Calculated change in volume per atom and distance to the site's neighbours of point defects in crystals that contain bismuth

Calculations with PBE in VASP supply the change in volume per atom and distance to the site's neighbours of the 11 point defects in crystals that contain bismuth shown below.

| crystal | crystal structure | defect | change in volume (%) | mean distance to neighbours (Å) |
|---|---|---|---|---|
| ScFeBi2O6 | R3 | Zn-doped, cell of 30 atoms | -4.42 | 2.28 |
| LuBi2ClO4 | P4/mmm | S-doped, cell of 32 atoms | -1.15 | 3.59 |
| TlBi2 | P6/mmm | Cd-doped, cell of 36 atoms | -0.74 | 3.65 |
| Zr2Co2BiSb | R3m | Sn-doped, cell of 24 atoms | -0.44 | 2.67 |
| K2NbBiO6 | Fm-3m | Ta-doped, cell of 40 atoms | -0.01 | 2.00 |
| Mn3BiO8 | R-3m | C-doped, cell of 24 atoms | 0.04 | 1.88 |
| La4Bi3 | I-43d | 16.7% Mg | 0.16 | 3.49 |
| LaLuPt2Bi2 | R3m | 25% Pb | 0.21 | 2.89 |
| NaYBi | I4/mmm | 25% Mg | 0.44 | 3.27 |
| CuBiTeO | P4/nmm | F-doped, cell of 32 atoms | 0.55 | 2.53 |
| LaScAlBiO6 | R3 | Sn-doped, cell of 40 atoms | 3.11 | 2.08 |

For the crystals listed, knowledge of the distance to the site's neighbours gives little indication of the change in volume per atom. At the upper end of the range in distance to the site's neighbours stands Cd-doped TlBi2, with 3.65 Å. At the lower end stands C-doped Mn3BiO8, with 1.88 Å. Taking separately the 6 crystals that contain oxygen, one obtains a mean distance to the site's neighbours of 2.39 Å. The remaining crystals give 3.19 Å.